**Calculated distance to the site's neighbours and maximum gap near the Fermi level of point defects in crystals that contain zinc**

Calculations with PBE, run in VASP, supplied the distance to the site's neighbours and maximum gap near the Fermi level of the 7 point defects in crystals that contain zinc collected in the table below.

| crystal | crystal structure | defect | mean distance to neighbours (Å) | max. gap near the Fermi level (eV) |
|---|---|---|---|---|
| MgZn5O6 | P3m1 | N-doped, cell of 36 atoms | 1.96 | 0.8 |
| Zn2SiO4 | I-42d | Cu-doped, cell of 28 atoms | 1.98 | 1.6 |
| Mg3ZnO4 | C2/m | Cu-doped, cell of 32 atoms | 2.17 | 1.9 |
| InGaZnO4 | R3m | Sb-doped, cell of 28 atoms | 2.21 | 0.8 |
| MgZnO2 | Cm | 25% La, −2% biaxial strain in the (10-10) plane | 2.27 | 1.2 |
| Zn5Se2S3 | Cm | 20% Ga | 2.49 | 0.9 |
| Zn4TeS3 | P-43m | Sb-doped, cell of 32 atoms | 2.55 | 0.9 |

Knowing the distance to the site's neighbours of a crystal here says little about its maximum gap near the Fermi level, as the two do not follow each other in any clear way. The distance to the site's neighbours spans a range from 1.96 Å for N-doped MgZn5O6 up to 2.55 Å for Sb-doped Zn4TeS3.